Maximum gap near the Fermi level and maximum atomic spin moment in a set of point defects in crystals that contain germanium

The table lists the maximum gap near the Fermi level and maximum atomic spin moment of 12 point defects in crystals that contain germanium. All values were calculated with WC in SIESTA. The crystal structures had been relaxed beforehand with a different method, PBE.

| crystal | crystal structure | defect | max. gap near the Fermi level (eV) | max. spin moment of an atom (μB) |
|---|---|---|---|---|
| Si2GeN4 | Pm | Ge vacancy (site 2 of 2), cell of 27 atoms | 2.8 | 0.9 |
| SiGeO4 | C222_1 | P-doped, cell of 24 atoms | 1.6 | 0.8 |
| Ge3N4 | P6_3/m | C-doped, cell of 28 atoms | 0.9 | 0.6 |
| Zr2SiGeO8 | I-4 | Zr vacancy (site 1 of 2), cell of 23 atoms | 3.2 | 0.6 |
| Si3GeSn4O16 | Imm2 | Sn vacancy (site 3 of 4), cell of 23 atoms | 1.3 | 0.5 |
| MgGeO3 | R-3 | Ag-doped, cell of 40 atoms | 2.0 | 0.4 |
| Mg4SiGeO8 | P3m1 | Mg vacancy (site 2 of 2), cell of 27 atoms | 3.5 | 0.3 |
| Si5GeN8 | I-4 | N vacancy (next to 1 Ge and 2 Si), cell of 27 atoms | 1.2 | 0.3 |
| GeSe2 | Fdd2 | 16.7% Sb | 0.8 | 0.3 |
| SiGeN2O | Cm | F-doped, cell of 30 atoms | 2.4 | 0.2 |
| ZrHfGe2O8 | I-4 | Al-doped, cell of 24 atoms | 3.7 | 0.1 |
| Si3Ge3N8 | C2 | Ga-doped, cell of 28 atoms | 2.3 | 0.1 |

The maximum atomic spin moment does not follow the maximum gap near the Fermi level in any clear way here. Of the crystals in the table, 7 contain oxygen. For these, the maximum gap near the Fermi level averages 2.5 eV. For the rest, it averages 1.6 eV.